### Table of effective electron mass, Debye temperature and Young's modulus for crystals that contain zirconium

The table lists the effective electron mass, Debye temperature and Young's modulus of 10 crystals that contain zirconium, calculated with PBE in the unnamed code.

| crystal | electron mass (mₑ) | elastic Debye temperature (K) | Young's modulus (GPa) |
|---|---|---|---|
| Zr4TeS3O4 (R3) | 0.9 | 379.0 | 121 |
| Zr2AsP3S12 (Pm) | 0.8 | 226.0 | 27 |
| ZrSi3O8 (P2/m) | 0.8 | 911.2 | 379 |
| Ba2SrZr2SnO9 (Cmmm) | 0.8 | 511.2 | 218 |
| ZrHf2SnO8 (Cm) | 0.7 | 354.9 | 122 |
| SrCaZr2O6 (Pmm2) | 0.7 | 435.5 | 124 |
| Zr3GeO8 (P2/m) | 0.6 | 605.0 | 244 |
| Zr4NiPd3Sn4 (P-43m) | 0.5 | 327.8 | 153 |
| ZrGeO4 (Cmmm) | 0.4 | 635.2 | 263 |
| Zr3Hf3N8 (Imm2) | 0.3 | 466.4 | 236 |

The Young's modulus ranges from 27 GPa for Zr2AsP3S12 to 379 GPa for ZrSi3O8. Crystals with a higher Debye temperature generally have a higher Young's modulus as well, though not without exception. Compare Zr4TeS3O4 and Zr4NiPd3Sn4: the Debye temperature is higher for Zr4TeS3O4 (379.0 K as opposed to 327.8 K), yet the Young's modulus of Zr4TeS3O4 is lower, at 121 GPa against 153 GPa.